Computed lattice parameter a and minimum optical phonon frequency of crystals of space group I-42m that contain selenium

Given below: lattice parameter a and minimum optical phonon frequency of 9 crystals of space group I-42m that contain selenium. All values were calculated with PET-OMAD-S, using UPET 0.3.1.

| crystal | a (Å) | min. optical phonon at Γ (cm⁻¹) |
|---|---|---|
| TlCd2AgSe4 | 6.110 | 39 |
| InCd2AgSe4 | 6.083 | 37 |
| GaCd2AgSe4 | 6.005 | 38 |
| AlCd2AgSe4 | 5.998 | 38 |
| CdAg2SiSe4 | 5.809 | 34 |
| CdCu2SnSe4 | 5.803 | 46 |
| Zn2AlAgSe4 | 5.755 | 48 |
| ZnCu2GeSe4 | 5.552 | 63 |
| ZnCu2SiSe4 | 5.493 | 64 |

Crystals with a larger lattice parameter a mostly have a lower minimum optical phonon frequency. An exception: the lattice parameter a of TlCd2AgSe4 is larger than that of CdAg2SiSe4 (6.110 Å against 5.809 Å), but its minimum optical phonon frequency is higher (39 cm⁻¹ against 34 cm⁻¹).